Results for point defects in crystals that contain molybdenum: maximum shift of a host atom, density of states near the Fermi level and defect formation energy

Using VASP with LDA, we computed maximum shift of a host atom, density of states near the Fermi level and defect formation energy for 12 point defects in crystals that contain molybdenum. The values follow.

| crystal | crystal structure | defect | max. shift of a host atom (Å) | DOS within 0.4 eV of the Fermi level (states/eV per atom) | defect formation energy (eV) |
|---|---|---|---|---|---|
| HfMoCN | P3m1 | Mo vacancy, cell of 35 atoms | 0.671 | 0.39 | 5.513 |
| TaWMoP3 | P3m1 | O interstitial, cell of 25 atoms | 0.629 | 0.40 | 1.031 |
| WMo3N4 | P-6m2 | N vacancy (next to 6 Mo), cell of 31 atoms | 0.059 | 0.41 | 2.183 |
| ZrHfMoN3 | P3m1 | N vacancy (site 1 of 6), cell of 47 atoms | 0.036 | 0.43 | 4.230 |
| MoN | P6_3mc | N vacancy (site 2 of 2), cell of 31 atoms | 0.103 | 0.43 | 0.814 |
| WMoN2 | Pmm2 | W vacancy, cell of 31 atoms | 0.095 | 0.44 | -1.614 |
| K2MoCl6 | Fm-3m | K vacancy, cell of 35 atoms | 0.063 | 0.44 | 3.555 |
| TiMoN2 | P-3m1 | Ti vacancy, cell of 35 atoms | 0.129 | 0.45 | 4.879 |
| Mo3Si | Pm-3n | Si vacancy, cell of 31 atoms | 0.030 | 0.47 | 3.694 |
| Mo2BC | R-3m | B interstitial, cell of 29 atoms | 0.287 | 0.49 | 0.718 |
| WMo3N2 | Pmm2 | W vacancy (site 1 of 2), cell of 23 atoms | 0.110 | 0.53 | 1.124 |
| TiMo | Cmmm | Ti vacancy, cell of 31 atoms | 0.118 | 1.04 | 2.687 |

Here the defect formation energy and the density of states near the Fermi level are not clearly related. Of all entries, the Mo vacancy in HfMoCN has the highest defect formation energy, at 5.513 eV, and the W vacancy in WMoN2 the lowest, at -1.614 eV.

These defects carry no charge, and their energies assume atoms exchanged with the pure elements.